Table of density, band gap and formation energy for crystals that contain zinc

This entry collects density, band gap and formation energy of 10 crystals that contain zinc, each obtained with WC in GPAW.

| crystal | structure | density (g/cm³) | band gap (eV) | formation energy (eV/atom) |
|---|---|---|---|---|
| ZnCdSn2Sb4 | I-4 | 5.79 | 0.000 | -0.0053 |
| ZnCu | CsCl type | 8.63 | 0.000 | -0.1005 |
| KZnBi | P4/nmm | 5.77 | 0.000 | -0.2570 |
| ZrZn3 | Cu3Au type | 7.42 | 0.000 | -0.2679 |
| LiZnN | half-Heusler | 4.95 | 0.618 | -0.3101 |
| Zn2SeS | R-3m | 5.88 | 0.000 | -0.4787 |
| CdZnS2 | P3m1 | 4.60 | 1.289 | -0.7010 |
| Mg2Zn2SeS3 | Amm2 | 3.40 | 2.085 | -1.0653 |
| ZnGeO3 | R3c | 6.43 | 1.571 | -1.5807 |
| CaZnO2 | R3m | 3.95 | 1.523 | -2.0558 |

Among these crystals, the highest formation energy belongs to ZnCdSn2Sb4 and the lowest formation energy to CaZnO2. Where the formation energy is higher, the band gap is mostly smaller. Mg2Zn2SeS3 and CaZnO2 go against this tendency: Mg2Zn2SeS3 has the higher formation energy (-1.0653 eV/atom against -2.0558 eV/atom), yet its band gap is larger (2.085 eV against 1.523 eV).

Calculations with WC usually underestimate band gaps compared with measurement.